Calculated values of formation energy and volume per atom are reported here for 11 crystals that contain gallium. All calculations used TPSS as implemented in VASP.

```
crystal             formation energy (eV/atom)  volume per atom (Å³)
AlGaO3 (C2/m)                           -2.501                  10.2
Sc2GaInS6 (P-6m2)                       -1.136                  22.3
Sc2GaInSe6 (P-6m2)                      -0.976                  26.1
Ga2S3 (Cc)                              -0.688                  22.5
Al3GaRu2 (C2)                           -0.646                  13.9
BaGaCuP2 (I-4m2)                        -0.612                  20.5
AlGaIn2Se6 (P-6m2)                      -0.508                  25.1
GaInAsP (P3m1)                          -0.220                  24.8
GaIn5As6 (Cm)                           -0.216                  28.2
AlGaIn4Sb6 (Cm)                         -0.076                  33.7
YGa6 (Pm-3m)                             0.449                  28.9
```

YGa6 has the highest formation energy, at 0.449 eV/atom. AlGaO3 has the lowest, at -2.501 eV/atom. A larger volume per atom mostly goes with a higher formation energy in this table. Compared with BaGaCuP2, Sc2GaInSe6 has a larger volume per atom (26.1 Å³ against 20.5 Å³) but a lower formation energy (-0.976 eV/atom against -0.612 eV/atom), contrary to the tendency.